In the unnamed code, we ran r2SCAN+D3(BJ)-ATM calculations on 14 crystals that contain silicon. The table holds the resulting density and electronic permittivity.

| crystal | density (g/cm³) | electronic relative permittivity |
|---|---|---|
| SiSeS (P3m1) | 3.85 | 7.154 |
| Mg2SiGeP4 (I-4) | 2.67 | 8.056 |
| Si2GeN4 (Imma) | 5.02 | 5.326 |
| HfZn2SiO6 (R3) | 7.27 | 4.140 |
| Mg2Zn2SiSnO8 (Imm2) | 5.16 | 3.621 |
| SiO2 (rutile) | 4.29 | 3.252 |
| TiSiO4 (I-4m2) | 3.89 | 4.585 |
| MgZn2Si3N6 (P31m) | 4.28 | 4.880 |
| SiO2 (P3_221) | 2.68 | 2.405 |
| Si3N4 (P31c) | 3.20 | 4.010 |
| La2Si2O7 (P2_1/m) | 4.58 | 3.152 |
| Zn2SiGeP4 (I-4) | 3.85 | 9.990 |
| Cs2SiF6 (Fm-3m) | 3.93 | 1.984 |
| Si3N4 (Fd-3m) | 4.06 | 4.887 |

No clear connection between the density and the electronic permittivity can be seen in this table. On average, the density is 5.14 g/cm³ for the 4 crystals that contain zinc. For the remaining crystals it is 3.82 g/cm³.